Computed shear modulus and minimum optical phonon frequency for crystals of space group Pmm2

Below are shear modulus and minimum optical phonon frequency of 12 crystals of space group Pmm2, calculated with PET-OMat-S using UPET.

```
crystal      shear modulus (GPa)  min. optical phonon at Γ (cm⁻¹)
Zn3Ag3Ge2                  11.61                            48.07
Mg3HgSe2S2                 17.00                            35.95
In4Sb2AsP                  21.53                            33.92
NiAg3                      27.20                            63.63
ZnSiSbP                    31.53                            76.16
MnNi6Pt                    72.13                           108.58
TaNbAl4Co6                 73.38                           110.35
TaCo2Ni                    76.47                           105.36
YScIn2N4                   86.56                            93.69
Mn2CoNi4Pt                 89.08                           118.76
Fe2CoNi3Pt2                93.18                            98.10
TaCrN2                    183.70                           204.14
```

TaCrN2 tops the table in minimum optical phonon frequency with 204.14 cm⁻¹, while In4Sb2AsP sits at the bottom with 33.92 cm⁻¹. Crystals with a higher shear modulus mostly have a higher minimum optical phonon frequency too. YScIn2N4 and MnNi6Pt go against this: YScIn2N4 has the higher shear modulus (86.56 GPa vs 72.13 GPa), yet its minimum optical phonon frequency is lower (93.69 cm⁻¹ vs 108.58 cm⁻¹). For the 3 entries that contain tantalum, the minimum optical phonon frequency averages 139.95 cm⁻¹. The remaining ones average 75.21 cm⁻¹.